We calculate the change in volume per atom, distance to the site's neighbours and substitution energy of 13 titanium-doped crystals that contain nitrogen with PBEsol, using the unnamed code, and collect the results in the table below.

| crystal | crystal structure | defect | change in volume (%) | mean distance to neighbours (Å) | substitution energy (eV) |
|---|---|---|---|---|---|
| WN | WC type | Ti-doped, cell of 36 atoms | −0.493 | 2.159 | −4.2 |
| MoN | P6_3/mmc | Ti-doped, −0.8% biaxial strain in the (0001) plane, cell of 32 atoms | −0.278 | 2.110 | −3.1 |
| Nb2W2CN3 | Pm | Ti-doped, cell of 24 atoms | −0.394 | 2.199 | −2.6 |
| WMoN2 | Pmc2_1 | Ti-doped, cell of 32 atoms | −0.423 | 2.151 | −2.5 |
| ZrTaNb2N4 | P3m1 | Ti-doped, cell of 32 atoms | −0.575 | 2.181 | −1.1 |
| ZrVN2 | P-3m1 | Ti-doped, −4.5% biaxial strain in the (0001) plane, cell of 36 atoms | −0.713 | 2.221 | −0.7 |
| TaNbN2 | Cmc2_1 | Ti-doped, cell of 32 atoms | −0.666 | 2.211 | −0.5 |
| HfMoCN | P3m1 | Ti-doped, cell of 36 atoms | −1.006 | 2.265 | −0.2 |
| Y3Al2GaIn2N8 | Cm | Ti-doped, cell of 32 atoms | −3.136 | 2.167 | −0.1 |
| Hf5N4 | R-3m | Ti-doped, cell of 36 atoms | −0.834 | 2.219 | 0.1 |
| Zr5HfN6 | P-1 | Ti-doped, cell of 24 atoms | −1.540 | 2.223 | 0.4 |
| Hf2CN | P-3m1 | Ti-doped, cell of 36 atoms | −0.899 | 2.241 | 0.4 |
| Zr3HfCN3 | Pmmm | Ti-doped, cell of 32 atoms | −0.908 | 2.242 | 0.5 |

For change in volume per atom, the values run between −3.136 % for Ti-doped Y3Al2GaIn2N8 and −0.278 % for Ti-doped MoN. Crystals with a higher substitution energy mostly have a smaller change in volume per atom. One departure is seen for Ti-doped Zr3HfCN3, whose substitution energy of 0.5 eV is higher than the −0.1 eV of Ti-doped Y3Al2GaIn2N8, while its change in volume per atom of −0.908 % is larger than the −3.136 % of Ti-doped Y3Al2GaIn2N8.